# Calculated band gap, Debye temperature and Poisson's ratio of elemental crystals

Here we look at 8 elemental crystals. For each one, the band gap, Debye temperature and Poisson's ratio were calculated with SCC-DFTB, using DFTB+.

| crystal | structure | band gap (eV) | elastic Debye temperature (K) | Poisson's ratio |
|---|---|---|---|---|
| Si | Cmcm | 1.54 | 570.8 | 0.26 |
| Si | R-3 | 0.66 | 617.3 | 0.24 |
| Si | C2/m | 1.14 | 602.2 | 0.24 |
| Si | P6_3/mmc | 1.26 | 628.3 | 0.24 |
| Si | diamond | 1.27 | 628.6 | 0.24 |
| C | Ia-3 | 4.23 | 2355.0 | 0.10 |
| C | R-3 | 5.79 | 2293.4 | 0.10 |
| C | P4_32_12 | 6.98 | 2206.7 | 0.09 |

As a rule, crystals with a higher Poisson's ratio have a lower Debye temperature, though there are exceptions. Compare C (Ia-3) with C (P4_32_12). Although C (Ia-3) has the higher Poisson's ratio of the two (0.10 and 0.09), its Debye temperature of 2355.0 K is higher than the 2206.7 K of C (P4_32_12). Of the crystals in the table, C (Ia-3) has the highest Debye temperature, at 2355.0 K, and Si (Cmcm) has the lowest, at 570.8 K. The mean Debye temperature is 2285.0 K for the 3 crystals that contain carbon, and 609.4 K for those that do not.